Crystals that contain arsenic, formation energies

Table of formation energies, calculated with PBEsol in Quantum ESPRESSO, covering 8 crystals that contain arsenic. The mean atomic mass needs no calculation beyond the formula.

```json
[
  {"crystal": "PbAs2O6 (P-31m)", "formation energy (eV/atom)": -1.3074, "mean atomic mass (u)": 50},
  {"crystal": "Ga2InAsN2 (P3m1)", "formation energy (eV/atom)": -0.0850, "mean atomic mass (u)": 60},
  {"crystal": "Al2In4As3N3 (P3m1)", "formation energy (eV/atom)": -0.0313, "mean atomic mass (u)": 65},
  {"crystal": "Al2Ga2InAs5 (R3m)", "formation energy (eV/atom)": -0.3197, "mean atomic mass (u)": 68},
  {"crystal": "Ga8Sb2As3P3 (Pm)", "formation energy (eV/atom)": -0.2559, "mean atomic mass (u)": 70},
  {"crystal": "BaNiPdAs2 (P2_1/m)", "formation energy (eV/atom)": -0.6989, "mean atomic mass (u)": 90},
  {"crystal": "AlGaIn2Sb3As (Cm)", "formation energy (eV/atom)": -0.1205, "mean atomic mass (u)": 96},
  {"crystal": "Hg2AsF (R3m)", "formation energy (eV/atom)": -0.3654, "mean atomic mass (u)": 124}
]
```

No clear trend links the mean atomic mass to the formation energy here.